### Defect formation energy and maximum gap near the Fermi level of point defects in crystals that contain aluminium

Listed: 12 point defects in crystals that contain aluminium, with their defect formation energy and maximum gap near the Fermi level from PBE calculations in GPAW.

| crystal | crystal structure | defect | defect formation energy (eV) | max. gap near the Fermi level (eV) |
|---|---|---|---|---|
| AlH3S3 | P2_12_12_1 | S vacancy (site 1 of 3), cell of 27 atoms | 1.42 | 2.82 |
| InAlN2 | I-42d | N vacancy, cell of 31 atoms | 2.91 | 1.50 |
| AlGa3P4 | P3m1 | Al-on-Ga antisite (site 3 of 3), cell of 32 atoms | -0.45 | 1.44 |
| AlInO3 | R32 | O vacancy (2-fold site), cell of 39 atoms | 4.94 | 1.43 |
| AlGaCu2S4 | I-4 | Cu vacancy (site 1 of 2), +2.25% biaxial strain in the (001) plane, cell of 31 atoms | 0.78 | 1.24 |
| Al2InN3 | Cm | In vacancy (site 1 of 2), cell of 35 atoms | 5.54 | 1.06 |
| Al2AsP | R3m | P-on-Al antisite (next to 3 As and 1 P), cell of 64 atoms | 2.73 | 0.71 |
| GaAlAs2 | P-4m2 | As interstitial, cell of 33 atoms | 3.52 | 0.57 |
| Al7As3P4 | R3m | P vacancy (site 2 of 4), cell of 41 atoms | 4.10 | 0.56 |
| ScAlGa4As6 | Cm | H interstitial, cell of 37 atoms | 0.76 | 0.52 |
| AlInAsP | Pmm2 | As-on-In antisite, cell of 32 atoms | 1.67 | 0.42 |
| Al2In3As3P2 | R3m | In-on-Al antisite (next to 3 As and 1 P), cell of 30 atoms | 0.49 | 0.28 |

In this table, defect formation energy and maximum gap near the Fermi level show no clear relation. Defects: neutral. Reference for exchanged atoms: the pure elements.